# Films that contain tantalum, computed work function and density of states near the Fermi level

Listed here are 13 films that contain tantalum together with their work function and density of states near the Fermi level, each calculated with PBE in VASP. All calculations start from geometries relaxed with PBEsol.

| crystal | crystal structure | film | work function (eV) | DOS within 0.2 eV of the Fermi level (states/eV per atom) |
|---|---|---|---|---|
| TiTaC2(110) | P4/mmm | 6.6 Å | 3.62 | 0.25 |
| Ta3Nb2C5(110) | – | 8 Å, Nb at the surface | 3.97 | 0.36 |
| TaC(110) | rock salt | 11.0 Å | 4.08 | 0.37 |
| TiTa2C3(10-10) | P-3m1 | 8.1 Å | 4.32 | 0.38 |
| TaNbN2(11-20) | P-6m2 | 7.3 Å | 4.22 | 0.51 |
| TaAl(110) | P4/mmm | 11.9 Å | 4.15 | 0.55 |
| TaW3Si8(010) | Cmmm | 7.9 Å | 4.41 | 0.60 |
| TiTaAl4(010) | Amm2 | 5.8 Å | 4.30 | 0.62 |
| Ta4V2C3(10-10) | – | 8 Å, V at the surface | 3.35 | 0.70 |
| TaSi2(0001) | P6_422 | 6.6 Å | 4.18 | 0.83 |
| TaAlOs2(110) | Heusler | 4.4 Å | 4.63 | 0.89 |
| Ta3Ga2(100) | P4/mbm | 3.4 Å | 4.43 | 0.99 |
| TaVRu2(110) | P4/mmm | 6.2 Å | 4.66 | 1.04 |

A larger work function generally goes together with a higher density of states near the Fermi level in this table. TiTa2C3(10-10) and Ta4V2C3(10-10) run against this tendency. TiTa2C3(10-10) has the larger work function of the two (4.32 eV against 3.35 eV), yet its density of states near the Fermi level is lower (0.38 states/eV per atom against 0.70 states/eV per atom). Averaged over the 5 crystals that contain carbon, the work function is 3.87 eV. For the others the average is 4.37 eV. Although the work function is almost identical for TaW3Si8(010) and Ta3Ga2(100), at 4.41 eV and 4.43 eV, their density of states near the Fermi level differs markedly: 0.60 states/eV per atom against 0.99 states/eV per atom. The largest work function in the table belongs to TaVRu2(110), at 4.66 eV. The smallest belongs to Ta4V2C3(10-10), at 3.35 eV.